Below are 14 crystals of space group C2/m that contain nickel with their density, volume per atom and net spin moment per atom, as calculated using VASP with PBEsol.

| crystal | density (g/cm³) | volume per atom (Å³) | net moment per atom (μB) |
|---|---|---|---|
| Fe4Ni | 8.550 | 10.96 | 2.0 |
| Fe5Ni2 | 8.622 | 10.91 | 1.9 |
| Mn3CoNi2Pt2 | 12.107 | 12.54 | 1.6 |
| MnFe3Ni8 | 8.908 | 10.75 | 1.3 |
| FeCo3Ni3Pt | 11.216 | 11.17 | 1.2 |
| Fe3CoNi8 | 9.092 | 10.59 | 1.2 |
| Fe3Ni8Pt | 10.375 | 11.10 | 1.2 |
| Ni3Pt2 | 15.176 | 12.39 | 0.5 |
| Ni2Pt3Ru | 16.641 | 13.37 | 0.3 |
| LiNiO2 | 4.901 | 8.27 | 0.2 |
| Na2CoNiO4 | 4.968 | 9.51 | 0.1 |
| FeNiB8 | 4.482 | 7.45 | 0.1 |
| Ta4Co7Ni | 13.537 | 12.22 | 0.1 |
| NiCuO2 | 6.331 | 10.11 | 0.0 |

Volume per atom ranges from 7.45 Å³ for FeNiB8 up to 13.37 Å³ for Ni2Pt3Ru. As a general tendency, a larger volume per atom goes with a higher density in this table. Compare Fe4Ni with Fe3CoNi8. The volume per atom of Fe4Ni is larger (10.96 Å³ against 10.59 Å³), yet its density (8.550 g/cm³) is lower than that of Fe3CoNi8 (9.092 g/cm³). For reference, density equals mean atomic mass over volume per atom. Taking mass in u and volume in Å³, a factor of 1.6605 converts the result to g/cm³. Splitting the table, the 5 crystals that contain platinum average 12.11 Å³ in volume per atom, while the remaining ones average 10.09 Å³.